Films with (111) faces: work function and density of states near the Fermi level

Below are PBE values of work function and density of states near the Fermi level for 10 films with (111) faces, obtained with CP2K 2026.2. Geometries come from an earlier relaxation with PBEsol.

| crystal | crystal structure | film | work function (eV) | DOS within 0.2 eV of the Fermi level (states/eV per atom) |
|---|---|---|---|---|
| MgScPt2(111) | – | 8 Å, Pt at the surface | 3.735 | 0.80 |
| Cd(111) | fcc | 17.7 Å | 3.874 | 0.33 |
| Zr3Cd(111) | – | 8 Å, Cd at the surface | 4.003 | 1.49 |
| Sc3Zr3Al2(111) | – | 10 Å, Zr at the surface | 4.148 | 1.29 |
| W(111) | Pm-3n | 5.5 Å | 4.337 | 1.05 |
| ScAl3(111) | Cu3Au type | 14.1 Å | 4.571 | 0.40 |
| Fe3Pt(111) | Cu3Au type | 10.6 Å | 4.607 | 1.14 |
| MnNi3(111) | Cu3Au type | 8.1 Å | 4.814 | 0.96 |
| Ru(111) | fcc | 6.5 Å | 5.118 | 0.94 |
| CoSi2(111) | – | 9 Å, Si at the surface | 5.217 | 0.67 |

The density of states near the Fermi level is highest for Zr3Cd(111), at 1.49 states/eV per atom, and lowest for Cd(111), at 0.33 states/eV per atom. The density of states near the Fermi level appears unrelated to the work function within this set. ScAl3(111) and Fe3Pt(111) have nearly the same work function (4.571 eV and 4.607 eV) but clearly different densities of states near the Fermi level (0.40 states/eV per atom and 1.14 states/eV per atom).